A table of minimum optical phonon frequency and maximum zone-centre phonon frequency without LO shift for crystals of space group C2/m

For 15 crystals of space group C2/m, the minimum optical phonon frequency and maximum zone-centre phonon frequency without LO shift were computed with PET-MAD-S 1.6. The program used was UPET 0.3.1. The table summarises the results. Unlike the other columns, the mean atomic mass does not come from the calculations but from the formula of each crystal.

```
crystal	min. optical phonon at Γ (cm⁻¹)	mean atomic mass (u)	max. phonon at Γ, no LO shift (cm⁻¹)
Hf4CdPd	16.96	155	166.9
Nb2WMo2	119.45	112	209.8
Hf3SiSe8	-103.64	100	303.7
AlCuIr	15.02	94	348.8
In2Se3	-50.42	93	228.2
Ta2Nb2Mo2C3	115.08	86	652.6
Li3Mg2Bi2	49.47	70	415.2
HfRu3N4	-248.29	67	626.8
In2S3	-59.88	65	361.3
Ba2LaNbO6	49.73	60	746.0
Zr5HfN6	124.20	60	497.4
SiGe2	91.19	58	456.6
ScAl2In3N6	140.38	44	673.0
Sr2ZrCN4	-951.35	42	694.7
Ti2NbVN4	-238.38	37	604.0
```

When we compare mean atomic mass and maximum zone-centre phonon frequency without LO shift, we find that they tend to move in opposite directions: a higher mean atomic mass mostly goes with a lower maximum zone-centre phonon frequency without LO shift. The trend does not hold for Ba2LaNbO6 and Ti2NbVN4. Although the mean atomic mass of Ba2LaNbO6 is higher (60 u compared with 37 u), its maximum zone-centre phonon frequency without LO shift of 746.0 cm⁻¹ is higher than the 604.0 cm⁻¹ of Ti2NbVN4. If we separate the 5 crystals that contain nitrogen from the rest, we find an average maximum zone-centre phonon frequency without LO shift of 619.2 cm⁻¹ for this group and 388.9 cm⁻¹ for the remaining crystals. The maximum zone-centre phonon frequency without LO shift ranges from 166.9 cm⁻¹ for Hf4CdPd to 746.0 cm⁻¹ for Ba2LaNbO6. Beginners should take care when reading the phonon frequencies in this table. A negative entry does not describe an ordinary vibration but stands for an imaginary frequency, which means that the structure is not stable in the form given.